### Calculated minimum direct gaps for crystals with the rock-salt structure

This table holds calculated minimum direct gaps for 7 crystals with the rock-salt structure. The method was LDA, and the program was Elk. The structures used here had been relaxed with PBEsol. Unlike the other columns, mean atomic mass is taken from the formula, not calculated.

```
crystal	mean atomic mass (u)	minimum direct gap (eV)
TlBr	142	1.75
MgSe	52	2.38
SrS	60	2.70
MgS	28	3.59
MgO	20	4.63
AlN	20	5.64
KF	29	5.91
```

At the ends of the minimum direct gap range stand TlBr, with 1.75 eV, and KF, with 5.91 eV. Broadly, mean atomic mass falls as minimum direct gap rises. KF and MgO go against this tendency. The minimum direct gap of KF is 5.91 eV and that of MgO is 4.63 eV, but the mean atomic mass of KF, 29 u, is higher than that of MgO, 20 u.